**Calculated band gap and effective hole mass of crystals that contain copper**

Listed below are the band gap and effective hole mass of 10 crystals that contain copper, as calculated with GLLB-SC in GPAW. The geometries come from an earlier relaxation with PBE. Mean atomic masses are derived from the formulas and do not come from the calculations.

| crystal | structure | band gap (eV) | mean atomic mass (u) | hole mass (mₑ) |
|---|---|---|---|---|
| LiCuO | I4/mmm | 2.8 | 28.8 | 3.00 |
| AlCuS2 | I-42d | 3.6 | 38.7 | 0.74 |
| ScInCu2O4 | P-31m | 2.7 | 43.9 | 2.52 |
| ScInCu2O4 | P-3m1 | 2.1 | 43.9 | 2.87 |
| GaCuPCl | I2_12_12_1 | 2.1 | 49.9 | 0.55 |
| Li2CuTeS3I | Cm | 2.2 | 53.5 | 0.68 |
| AlInCu2Se4 | P-3m1 | 1.5 | 73.1 | 0.62 |
| K2CuBiBr6 | Fm-3m | 1.9 | 83.0 | 0.47 |
| CuBiS2 | Pnma | 1.4 | 84.2 | 1.43 |
| Cu2HgI4 | I-42m | 1.7 | 119.3 | 0.50 |

A higher mean atomic mass usually comes with a smaller band gap in this table, with some exceptions. One exception is Li2CuTeS3I: its mean atomic mass is higher than that of ScInCu2O4 (P-3m1) (53.5 u against 43.9 u), yet its band gap is larger, at 2.2 eV against 2.1 eV. The largest band gap in the table belongs to AlCuS2, at 3.6 eV, and the smallest to CuBiS2, at 1.4 eV.